**Worked example: density of states near the Fermi level, substitution energy and change in volume per atom of phosphorus-doped crystals that contain nitrogen**

Using the unnamed code at the PBE level, we computed the density of states near the Fermi level, substitution energy and change in volume per atom of 9 phosphorus-doped crystals that contain nitrogen. The table collects these results.

| crystal | crystal structure | defect | DOS within 0.4 eV of the Fermi level (states/eV per atom) | substitution energy (eV) | change in volume (%) |
|---|---|---|---|---|---|
| W2MoN3 | R32 | P-doped, cell of 24 atoms | 0.5 | 0.72 | 4.025 |
| Ta5NbN3 | Cm | P-doped, cell of 27 atoms | 0.4 | 3.29 | 3.739 |
| Ti5C2N3 | C2/m | P-doped, cell of 30 atoms | 0.4 | 1.79 | 3.534 |
| NbMo2CN2 | P3m1 | P-doped, cell of 24 atoms | 0.4 | 1.03 | 3.500 |
| Zr3CN2 | C2/m | P-doped, cell of 24 atoms | 0.3 | 1.21 | 3.490 |
| TiMo7N8 | P3m1 | P-doped, cell of 32 atoms | 0.5 | 1.82 | 3.337 |
| Zr4HfC2N3 | Cm | P-doped, cell of 30 atoms | 0.3 | 1.18 | 2.877 |
| NbMo3C2N2 | P3m1 | P-doped, +1.2% biaxial strain in the (0001) plane, cell of 32 atoms | 0.3 | 1.55 | 1.434 |
| NbN | WC type | P-doped, −0.5% biaxial strain in the (0001) plane, cell of 54 atoms | 0.1 | 2.80 | 0.806 |

Compare the change in volume per atom with the density of states near the Fermi level: where one is larger, the other is usually higher too. Compare P-doped Ta5NbN3 with P-doped TiMo7N8. Although P-doped Ta5NbN3 has the larger change in volume per atom of the two (3.739 % against 3.337 %), its density of states near the Fermi level of 0.4 states/eV per atom is lower than the 0.5 states/eV per atom of P-doped TiMo7N8. If we take only the 4 crystals that contain niobium, we find a mean change in volume per atom of 2.370 %, compared with 3.453 % for all others. Of the crystals in the table, P-doped W2MoN3 has the largest change in volume per atom, 4.025 %, and P-doped NbN has the smallest, 0.806 %.

Each defect is neutral, and its energy is taken with the pure elements as the source and sink of atoms.